### Crystals that contain silver: calculated maximum zone-centre phonon frequency without LO shift, volume per atom and longitudinal speed of sound

This table covers 12 crystals that contain silver. The columns give maximum zone-centre phonon frequency without LO shift, volume per atom and longitudinal speed of sound, calculated with PBEsol using the unnamed plane-wave code.

| crystal | max. phonon at Γ, no LO shift (cm⁻¹) | volume per atom (Å³) | longitudinal speed of sound (km/s) |
|---|---|---|---|
| LiAgB2Se4 (I-4) | 596.74 | 18.0 | 4.5 |
| NaCdAgSiS4 (I-4) | 512.90 | 22.6 | 4.5 |
| ZnAg2SiSe4 (I-4) | 384.55 | 23.5 | 3.9 |
| Al4Ni3Ag (P4/mmm) | 382.52 | 12.7 | 6.2 |
| Mg2AlAgSe4 (I-42m) | 349.71 | 25.1 | 4.3 |
| Al2CoAg (Heusler) | 291.12 | 13.5 | 5.6 |
| AlAgTe2 (P3m1) | 288.07 | 26.1 | 3.6 |
| AgPtMo6 (Pm-3) | 244.00 | 15.3 | 5.6 |
| Ag2RhIr (P3m1) | 227.02 | 15.1 | 4.6 |
| AgMo (Cmmm) | 211.22 | 15.8 | 5.0 |
| MgAg (CsCl type) | 208.46 | 17.7 | 4.3 |
| In5Ag2 (C2/m) | 126.73 | 22.2 | 2.7 |

The highest longitudinal speed of sound belongs to Al4Ni3Ag. The lowest belongs to In5Ag2. As a tendency, a higher longitudinal speed of sound goes with a smaller volume per atom. The tendency does not hold for Mg2AlAgSe4 and In5Ag2. Mg2AlAgSe4 has a higher longitudinal speed of sound (4.3 km/s vs. 2.7 km/s). Its volume per atom is nonetheless larger (25.1 Å³ vs. 22.2 Å³). NaCdAgSiS4 and MgAg are another exception. NaCdAgSiS4 has the higher longitudinal speed of sound, at 4.5 km/s against 4.3 km/s. Yet its volume per atom is larger, at 22.6 Å³ against 17.7 Å³.